Crystals of space group R3: calculated shear modulus and elastic constant C12

The following table gives shear modulus and elastic constant C12 for 7 crystals of space group R3. The values were obtained with MACE-MPA-0, as implemented in MACE.

```
crystal     shear modulus (GPa)  C12 (GPa)
ZnCdGeSnO6                   43      118.5
Al4CuPt3                     62      139.3
VCr3Si4                      91      108.6
MgZn5Se6                     23       43.8
ZnCd5Se4S2                   16       37.9
LiTiSnBiO6                   52       92.9
GaIn6Sb7                     19       29.4
```

In general, the elastic constant C12 is higher where the shear modulus is higher. VCr3Si4 does not follow this tendency: its shear modulus is higher than that of ZnCdGeSnO6 (91 GPa compared with 43 GPa), yet its elastic constant C12 is lower (108.6 GPa compared with 118.5 GPa). The shear modulus ranges from 16 GPa for ZnCd5Se4S2 to 91 GPa for VCr3Si4. A mean shear modulus of 27 GPa is found for the 3 crystals that contain zinc, against 56 GPa for the remaining ones.